We report the formation energy and band gap of 11 crystals that contain zinc, calculated at the LAK level with VASP. The formula alone determines the mean atomic mass listed in the table.

```
crystal              mean atomic mass (u)  formation energy (eV/atom)  band gap (eV)
ZnGeAs2 (I-42d)                        72                      −0.256           0.66
MgZnAsCl (P3m1)                        50                      −0.739           0.00
Mg3ZnSe4 (P4/mmm)                      57                      −1.106           0.94
Zn2SeO (P-4m2)                         56                      −1.208           1.12
Mg3ZnS4 (P4/mmm)                       33                      −1.413           1.76
ZnGeO3 (R3c)                           37                      −1.799           2.53
BaZnSbF (P4/nmm)                       86                      −2.017           0.00
ZnSiO3 (R3c)                           28                      −2.277           4.63
MgZnO2 (R3m)                           30                      −2.361           2.36
CaZnO2 (R-3m)                          34                      −2.402           3.41
Mg3Ti2ZnSi2O12 (P1)                    24                      −3.009           3.88
```

A larger band gap mostly goes with a lower mean atomic mass, though not in every case. Compared with MgZnAsCl, Mg3ZnSe4 has a larger band gap (0.94 eV versus 0.00 eV) and yet a higher mean atomic mass (57 u versus 50 u). Likewise, ZnGeO3 shows a larger band gap than Mg3ZnS4 (2.53 eV versus 1.76 eV), while its mean atomic mass (37 u) is higher than that of Mg3ZnS4 (33 u). Crystals that contain oxygen (6 in total) have a mean band gap of 2.99 eV, against 0.67 eV for the others.

No conclusion on whether these crystals can be made follows from the calculations, and some have never been made.